## A table of crystals that contain molybdenum with their minimum direct gaps

The values in the table were not taken from experiment but calculated with optB88-vdW in SIESTA 5.4.2: they gave the minimum direct gaps of 14 crystals that contain molybdenum. All crystal structures had been relaxed beforehand with rev-vdW-DF2. The mean atomic mass in the table was not a result of the calculations but followed directly from the formula.

```
crystal,minimum direct gap (eV),mean atomic mass (u)
WMo3Te2Se6 (P3m1),0.966,100
W2Mo2Te5S3 (Pm),0.293,108
WMoS4 (P-6m2),1.529,68
W2Mo2Te5Se3 (P3m1),0.730,120
Mo4Te7Se (P3m1),0.556,113
W3MoSe8 (Pmm2),1.249,107
Mo2SeS3 (P2_1/m),1.415,61
Mo2Te3Se (P3m1),0.790,109
WMoO6 (Pm),2.230,47
WMoTe3Se (P3m1),0.648,124
MoTeSe (P-3m1),1.218,101
WMo3Te8 (Pmm2),0.839,124
MoTe2 (P6_3/mmc),1.009,117
W3MoSe3S5 (P3m1),1.275,87
```

At one end of the range stood WMoO6, with a minimum direct gap of 2.230 eV, the largest minimum direct gap in the table. At the other end stood W2Mo2Te5S3, with 0.293 eV. When the crystals were compared by minimum direct gap and by mean atomic mass, a larger minimum direct gap was mostly matched by a lower mean atomic mass. One exception was WMo3Te8. Its minimum direct gap of 0.839 eV was larger than the 0.293 eV of W2Mo2Te5S3, but its mean atomic mass of 124 u was higher than the 108 u of W2Mo2Te5S3. Taking only the 9 crystals that contain tellurium, we obtained a mean minimum direct gap of 0.783 eV, compared with 1.540 eV for all others.